# Table of computed formation energy, Poisson's ratio and volume per atom for crystals that contain hafnium

Below we give the formation energy, Poisson's ratio and volume per atom for 6 crystals that contain hafnium, as calculated with rev-vdW-DF2 in VASP 6.6.1. We obtain the mean atomic mass from the chemical formula, not from the calculations.

<table>
<tr><th>crystal</th><th>structure</th><th>formation energy (eV/atom)</th><th>Poisson's ratio</th><th>volume per atom (Å³)</th><th>mean atomic mass (u)</th></tr>
<tr><td>HfPtSi</td><td>half-Heusler</td><td>-0.992</td><td>0.326</td><td>18.67</td><td>134</td></tr>
<tr><td>HfPtS4</td><td>P3m1</td><td>-1.094</td><td>0.250</td><td>20.85</td><td>84</td></tr>
<tr><td>HfS2</td><td>CdI2 type</td><td>-1.730</td><td>0.213</td><td>21.96</td><td>81</td></tr>
<tr><td>HfSeS</td><td>P3m1</td><td>-1.538</td><td>0.213</td><td>23.38</td><td>97</td></tr>
<tr><td>HfSe2</td><td>CdI2 type</td><td>-1.347</td><td>0.208</td><td>24.83</td><td>112</td></tr>
<tr><td>HfTe2</td><td>CdI2 type</td><td>-0.819</td><td>0.194</td><td>29.77</td><td>145</td></tr>
</table>

The Poisson's ratio and the volume per atom run in opposite directions: where the Poisson's ratio is higher, the volume per atom is usually smaller. The Poisson's ratio ranges from 0.194 for HfTe2 to 0.326 for HfPtSi. Along the series HfS2 0.213, HfSe2 0.208, HfTe2 0.194, only one element changes, moving down a group, and the Poisson's ratio falls at each step.